We calculated the density, shear modulus and bulk modulus for 20 crystals that contain arsenic and collected the results in the table below. The method was PET-MAD-S 1.6, and the program was UPET 0.3.1.

```
crystal             density (g/cm³)  shear modulus (GPa)  bulk modulus (GPa)
TaAsP (Cm)                     9.35                 88.2               135.9
In2B2AsP3 (Pmm2)               4.74                 51.5                96.4
Ga4As3P (Amm2)                 5.01                 42.3                65.9
Al6As5P (Pm)                   3.49                 40.9                69.6
Al2GaAs3 (P3m1)                4.21                 40.0                67.1
Al5InAs6 (Pmm2)                4.07                 37.0                65.4
AlGaInAs2P (Pm)                4.57                 36.5                65.7
AlGa2SbAs2 (Imm2)              4.87                 36.0                60.0
AlGa3Sb2As2 (Amm2)             5.06                 34.5                56.7
AlGa2In2As5 (P1)               5.13                 34.0                60.6
Si2As2O (Cmc2_1)               3.62                 33.8                34.0
Ga2InSbAs2 (Imm2)              5.50                 31.0                54.3
Ga2In3SbAsP3 (Pm)              5.00                 30.9                60.3
Ga2SbAsN2 (P3m1)               5.82                 24.6                85.0
In4Sb2AsP (P222)               5.45                 22.9                50.6
In4Sb2AsP (P222_1)             5.45                 22.9                50.6
In4Sb3As (P-4m2)               5.62                 22.4                46.3
CuAsF4 (Cmmm)                  4.38                 13.7                71.9
NaHgAsS3 (Cc)                  4.60                 12.7                24.9
CaCdAsI (Pmm2)                 3.85                  5.5                23.2
```

As a rule, a higher shear modulus went along with a higher bulk modulus in this table. The rule was a tendency, and it had exceptions. The trend breaks for AlGa3Sb2As2 and CuAsF4. Although the shear modulus of AlGa3Sb2As2 is higher (34.5 GPa, compared with 13.7 GPa for CuAsF4), the bulk modulus of AlGa3Sb2As2 is lower (56.7 GPa, compared with 71.9 GPa). The bulk modulus was highest for TaAsP at 135.9 GPa and lowest for CaCdAsI at 23.2 GPa.